Calculated lattice parameter a and electronic permittivity of crystals of space group Fm-3m that contain oxygen

Calculations with r2SCAN in the unnamed plane-wave code have given us the lattice parameter a and electronic permittivity of 17 crystals of space group Fm-3m that contain oxygen, which are set out in the table below. Unlike the other columns, the mean atomic mass was not calculated but taken from the formula of each crystal.

```
crystal    mean atomic mass (u)   a (Å)  electronic relative permittivity
Ba2ZnWO6                  61.99  8.1264                               4.6
Ba2HfTiO6                 59.70  8.1642                               5.0
Ba2YSbO6                  58.13  8.4340                               4.0
Ba2ZrSnO6                 58.06  8.3314                               4.3
Ba2YNbO6                  55.25  8.4601                               4.4
Ba2ZnMoO6                 53.20  8.1109                               4.9
Sr2HfGeO6                 52.24  7.8981                               4.0
Sr2LaNbO6                 50.30  8.6062                               4.2
Sr2NbInO6                 47.90  8.1745                               4.2
Sr2HfSiO6                 47.78  7.7391                               3.9
K2TaSbO6                  47.69  7.9471                               4.2
K2TaNbO6                  44.80  7.9865                               5.3
Sr2ZrTiO6                 41.03  8.0485                               4.8
Ca2ScTaO6                 40.21  8.0052                               4.3
Sr2NbAlO6                 39.11  7.7874                               4.2
Ca2TaAlO6                 38.41  7.6686                               4.0
Mg2TaAlO6                 35.25  7.5673                               4.0
```

As the mean atomic mass becomes higher, the lattice parameter a generally becomes larger as well, though a few crystals may depart from this pattern. Against this trend, Ba2ZnWO6 combines a higher mean atomic mass than Sr2LaNbO6 (61.99 u versus 50.30 u) with a lattice parameter a that is smaller (8.1264 Å versus 8.6062 Å). Likewise, Sr2HfGeO6 does not follow the pattern when set beside Sr2ZrTiO6. Its mean atomic mass is higher (52.24 u compared with 41.03 u), while its lattice parameter a is smaller (7.8981 Å compared with 8.0485 Å). Of all the entries, Sr2LaNbO6 shows the largest lattice parameter a, namely 8.6062 Å, and Mg2TaAlO6 the smallest, namely 7.5673 Å. The mean lattice parameter a of the 3 crystals that contain aluminium is 7.6744 Å. The crystals that remain have a mean lattice parameter a of 8.1452 Å.